# Computed density and volume per atom of crystals that contain vanadium

For 15 crystals that contain vanadium we compute the density and volume per atom with r2SCAN in VASP. The table gives the values.

| crystal | density (g/cm³) | volume per atom (Å³) |
|---|---|---|
| TaVSe5 (Cmmm) | 4.028 | 36.909 |
| VB2 (P6/mmm) | 5.170 | 7.769 |
| Ti2V2Si3Ge (Pm) | 5.184 | 14.194 |
| Ti3V3C2N4 (C2/m) | 5.610 | 9.287 |
| Nb2VSnO8 (Imm2) | 5.736 | 11.663 |
| VInO4 (P2/c) | 5.766 | 11.027 |
| V5CN4 (R-3m) | 6.147 | 8.719 |
| V10Si3Ge3 (P-62m) | 6.252 | 13.472 |
| Ti3V5Cr16 (P-43m) | 6.766 | 12.580 |
| V3Ga (Cmmm) | 6.792 | 13.602 |
| VAuO3 (R-3) | 8.092 | 12.145 |
| TaNbVC3 (C2/m) | 9.512 | 10.498 |
| TaVNi6 (P2_1/m) | 10.556 | 11.485 |
| HfTa2V2C5 (Immm) | 11.029 | 10.574 |
| VW (CsCl type) | 13.479 | 14.461 |

VW gives the highest density, 13.479 g/cm³. At the other end, TaVSe5 gives 4.028 g/cm³. Comparing the density with the volume per atom, we see no consistent pattern. The density follows from two numbers: the mean atomic mass in u and the volume per atom in Å³. Their quotient, multiplied by 1.6605, is the density in g/cm³.

We do not establish here that all of these crystals can be made. Some of them exist only on paper.